Results for point defects in crystals that contain antimony: density of states near the Fermi level, change in volume per atom and substitution energy

The density of states near the Fermi level, change in volume per atom and substitution energy of 6 point defects in crystals that contain antimony were computed at the r2SCAN+rVV10 level with the unnamed plane-wave code. The table below gives the results.

```
crystal,crystal structure,defect,DOS within 0.4 eV of the Fermi level (states/eV per atom),change in volume (%),substitution energy (eV)
Ge3Sb2Se6,R3m,"Sn-doped, cell of 33 atoms",0.127,-0.20,-0.801
ScGeSbTe4,R3m,"Hg-doped, cell of 28 atoms",0.132,-0.46,-0.164
Ge2SnSb2Te6,R3m,"Cu-doped, cell of 33 atoms",0.159,-0.64,0.083
Ge2Sb2Te5,P-3m1,"Lu-doped, cell of 36 atoms",0.202,0.43,-3.280
InGe2SbTe5,P3m1,"As-doped, cell of 36 atoms",0.244,-1.19,0.396
Sb,R-3m,"Fe-doped, cell of 32 atoms",0.311,-3.41,2.468
```

Ranking the crystals by the substitution energy gave the opposite sequence to ranking them by the change in volume per atom. Only neutral defects were considered, and the pure elements served as the reservoirs for exchanged atoms.